**A table of band gap and mean nearest-neighbour distance for films with (11-20) faces**

Using VASP with PBE, the band gap and mean nearest-neighbour distance were calculated for 14 films with (11-20) faces. The table below shows what came out.

| crystal | crystal structure | film | band gap (eV) | mean nearest-neighbour distance (Å) |
|---|---|---|---|---|
| EuGe2(11-20) | P6/mmm | 4.4 Å | 0.00 | 2.802 |
| SrZnAlSi2(11-20) | P3m1 | 8.3 Å | 0.00 | 2.608 |
| Cd2SeS(11-20) | R-3m | 5.9 Å | 0.00 | 2.736 |
| GaIn4Sb3As2(11-20) | R3m | 6.8 Å | 0.41 | 2.705 |
| PdTeSe(11-20) | P3m1 | 3.9 Å | 0.41 | 2.537 |
| Al3In2SbAs4(11-20) | R3m | 6.4 Å | 0.42 | 2.527 |
| MgAl2N2(11-20) | R-3m | 9.1 Å | 0.83 | 1.939 |
| GaAlAs2(11-20) | – | 10 Å, As at the surface | 0.84 | 2.470 |
| Al3SbAs2(11-20) | P3m1 | 8.3 Å | 0.93 | 2.499 |
| ZnCdHgSe3(11-20) | P3m1 | 8.6 Å | 1.10 | 2.541 |
| Zn4CdSeS4(11-20) | R3m | 7.9 Å | 2.02 | 2.340 |
| GaAlN2(11-20) | – | 8 Å, Ga at the surface | 2.04 | 1.872 |
| Al5As2P3(11-20) | R3m | 4.0 Å | 2.14 | 2.332 |
| Zn2SeS(11-20) | P3m1 | 5.9 Å | 2.45 | 2.334 |

The mean nearest-neighbour distance spans a range from 1.872 Å for GaAlN2(11-20) up to 2.802 Å for EuGe2(11-20). These are the smallest and largest values in the table. Comparing any two crystals in the table, the one with the larger mean nearest-neighbour distance will usually have the smaller band gap. This is a general pattern rather than a rule without exceptions. ZnCdHgSe3(11-20) does not follow this pattern. Its mean nearest-neighbour distance of 2.541 Å is larger than the 1.939 Å of MgAl2N2(11-20), yet its band gap, 1.10 eV, is larger than that of MgAl2N2(11-20) (0.83 eV).